Crystals of space group I-4: volume per atom and minimum direct gap

None of the values below were measured. The volume per atom and minimum direct gap of these 7 crystals of space group I-4 were calculated with WC in SIESTA 5.4.2. Unlike the other columns, the mean atomic mass needs no calculation, since the formula alone fixes it.

| crystal | volume per atom (Å³) | mean atomic mass (u) | minimum direct gap (eV) |
|---|---|---|---|
| LiGePO4 | 13.53 | 24.93 | 3.08 |
| Zr2SiGeO8 | 10.16 | 34.26 | 4.04 |
| Si9Sn | 21.49 | 37.15 | 1.10 |
| Zr2HfTiO8 | 10.91 | 44.73 | 3.43 |
| Ga2HgS4 | 22.52 | 66.90 | 1.71 |
| Ga2HgSe4 | 25.98 | 93.70 | 0.95 |
| Ga2HgTe4 | 31.96 | 121.49 | 0.74 |

Zr2SiGeO8 tops the list for minimum direct gap with 4.04 eV, while Ga2HgTe4 comes last with 0.74 eV. As a rule, the volume per atom falls as the minimum direct gap rises in this table. Ga2HgS4 and Si9Sn go against this tendency. Ga2HgS4 has the larger minimum direct gap (1.71 eV against 1.10 eV), yet its volume per atom is larger than that of Si9Sn: 22.52 Å³ compared with 21.49 Å³. On average, the minimum direct gap comes to 3.52 eV for the 3 crystals that contain oxygen, and to 1.12 eV for the rest. The minimum direct gap declines steadily along Ga2HgS4 1.71 eV, Ga2HgSe4 0.95 eV, Ga2HgTe4 0.74 eV, where one element is swapped for the next one down its group.